Here you find 11 films with (11-20) faces that contain nitrogen. For each of them, the band gap and electron affinity were calculated with PBEsol in SIESTA, and the table shows the results. Before these calculations, the structures had been relaxed with another method, PBE.

```json
[
  {"crystal": "MgZrN2(11-20)", "crystal structure": "R-3m", "film": "6.4 Å", "band gap (eV)": 1.66, "electron affinity (eV)": 2.09},
  {"crystal": "ScGaN2(11-20)", "crystal structure": "P3m1", "film": "6.8 Å", "band gap (eV)": 2.03, "electron affinity (eV)": 2.23},
  {"crystal": "YAl3N4(11-20)", "crystal structure": "P3m1", "film": "4.9 Å", "band gap (eV)": 1.62, "electron affinity (eV)": 2.64},
  {"crystal": "GaAlN2(11-20)", "crystal structure": "P3m1", "film": "6.3 Å", "band gap (eV)": 2.21, "electron affinity (eV)": 3.64},
  {"crystal": "GaInAsN(11-20)", "crystal structure": "P3m1", "film": "3.7 Å", "band gap (eV)": 1.38, "electron affinity (eV)": 3.74},
  {"crystal": "Ga3AlN4(11-20)", "crystal structure": "P3m1", "film": "6.4 Å", "band gap (eV)": 1.99, "electron affinity (eV)": 3.87},
  {"crystal": "ZnSiN2(11-20)", "crystal structure": "P3m1", "film": "13.8 Å", "band gap (eV)": 0.91, "electron affinity (eV)": 4.05},
  {"crystal": "InBPN(11-20)", "crystal structure": "R3m", "film": "6.8 Å", "band gap (eV)": 0.57, "electron affinity (eV)": 4.29},
  {"crystal": "In4P3N(11-20)", "crystal structure": "R3m", "film": "10.2 Å", "band gap (eV)": 0.52, "electron affinity (eV)": 4.54},
  {"crystal": "Al5P3N2(11-20)", "crystal structure": "R3m", "film": "5.4 Å", "band gap (eV)": 0.61, "electron affinity (eV)": 4.57},
  {"crystal": "ZnSnN2(11-20)", "crystal structure": "R3m", "film": "8.5 Å", "band gap (eV)": 0.15, "electron affinity (eV)": 4.85}
]
```

On the whole, the band gap falls as the electron affinity rises: where the electron affinity is larger, the band gap is mostly smaller. Not every pair fits. Take GaAlN2(11-20) (electron affinity 3.64 eV, band gap 2.21 eV) and MgZrN2(11-20) (electron affinity 2.09 eV, band gap 1.66 eV): GaAlN2(11-20) has the larger electron affinity, yet its band gap is larger. Likewise, Ga3AlN4(11-20) has a larger electron affinity than YAl3N4(11-20) (3.87 eV and 2.64 eV), although the band gap of Ga3AlN4(11-20), 1.99 eV, is larger than the 1.62 eV found for YAl3N4(11-20).